This table covers 8 crystals of space group Pnma that contain oxygen. Its columns give the band gaps. The numbers come from LAK calculations run in VASP 6.6.1. The structures used here were not relaxed with the same method. They were relaxed beforehand with PBE. The mean atomic mass was not computed by the program. It is simply worked out from the formula.

| crystal | band gap (eV) | mean atomic mass (u) |
|---|---|---|
| CdSnO3 | 1.565 | 56 |
| GdScO3 | 4.772 | 50 |
| VCdAgO4 | 2.409 | 48 |
| BaSeO4 | 4.578 | 47 |
| CdCoO3 | 0.000 | 44 |
| Li2HIO | 4.803 | 32 |
| Ti2O3 | 0.341 | 29 |
| TiO2 | 3.549 | 27 |

Let us start with the band gap. Li2HIO has the largest band gap in the table, at 4.803 eV. CdCoO3 has the smallest, at 0.000 eV. We looked for a connection between the band gap and the mean atomic mass. In this table, none is clearly visible.

GdScO3 and Li2HIO make an instructive pair. The band gap is 4.772 eV for GdScO3 and 4.803 eV for Li2HIO. The mean atomic mass, however, is 50 u for GdScO3 and 32 u for Li2HIO. The table contains 3 crystals that contain cadmium. For these, the mean band gap comes to 1.325 eV. For all others it comes to 3.609 eV.